**Point defects in crystals that contain oxygen: maximum atomic spin moment and change in volume per atom**

Given below are maximum atomic spin moment and change in volume per atom of 10 point defects in crystals that contain oxygen, as calculated with r2SCAN using the unnamed plane-wave code.

| crystal | crystal structure | defect | max. spin moment of an atom (μB) | change in volume (%) |
|---|---|---|---|---|
| ScGaCu2O4 | P-3m1 | Hg-doped, cell of 32 atoms | 0.09 | 4.553 |
| K2CO3 | C2/c | 12.5% B | 0.22 | 0.606 |
| Y2Si2O7 | P2_1/m | B-doped, cell of 44 atoms | 0.38 | −1.044 |
| CaIrO3 | Cmcm | F-doped, cell of 30 atoms | 0.42 | 0.558 |
| MgTa2O6 | P4_2/mnm | P-doped, cell of 36 atoms | 0.47 | 3.747 |
| BaGeB2O6 | R-3 | N-doped, cell of 40 atoms | 0.51 | 0.580 |
| BaSnP2O8 | C2/m | 25% Si | 0.54 | 1.490 |
| BaNiO2 | Cmcm | Cu-doped, cell of 32 atoms | 0.57 | 0.336 |
| TaNO | C2/m | Pb-doped, cell of 48 atoms | 0.60 | 1.710 |
| LaAlO3 | R-3c | 12.5% Ru | 0.65 | 2.100 |

The maximum atomic spin moment ranges from 0.09 μB for Hg-doped ScGaCu2O4 to 0.65 μB for LaAlO3 with 12.5% Ru. No clear relation between the change in volume per atom and the maximum atomic spin moment is seen in this table.